The following table gives density of states near the Fermi level and formation energy for 7 crystals that contain strontium. The values were obtained from LDA calculations performed with Quantum ESPRESSO 7.5.

<table>
<tr><th>crystal</th><th>structure</th><th>DOS within 0.2 eV of the Fermi level (states/eV per atom)</th><th>formation energy (eV/atom)</th></tr>
<tr><td>Sr2RuSnO6</td><td>P4/mmm</td><td>0.398</td><td>−2.318</td></tr>
<tr><td>Sr2HfFeO6</td><td>Fm-3m</td><td>0.329</td><td>−3.071</td></tr>
<tr><td>SrRh2</td><td>cubic Laves</td><td>1.141</td><td>−0.248</td></tr>
<tr><td>SrLaGe4</td><td>P6/mmm</td><td>0.486</td><td>−0.599</td></tr>
<tr><td>Sr2RuSnO6</td><td>I4/m</td><td>0.505</td><td>−2.330</td></tr>
<tr><td>Sr2VMoO6</td><td>P4/mmm</td><td>0.349</td><td>−3.018</td></tr>
<tr><td>BaSrRu2O6</td><td>Imm2</td><td>0.808</td><td>−2.144</td></tr>
</table>

The formation energy ranges from −3.071 eV/atom for Sr2HfFeO6 to −0.248 eV/atom for SrRh2. Crystals with a higher density of states near the Fermi level tend to have a higher formation energy as well. The tendency does not hold for Sr2RuSnO6 (I4/m) and Sr2RuSnO6 (P4/mmm). Although Sr2RuSnO6 (I4/m) has a higher density of states near the Fermi level (0.505 states/eV per atom, against 0.398 states/eV per atom for Sr2RuSnO6 (P4/mmm)), its formation energy of −2.330 eV/atom is lower than the −2.318 eV/atom of Sr2RuSnO6 (P4/mmm).

These results do not indicate whether each crystal can actually be prepared. Some of the crystals exist only in calculations.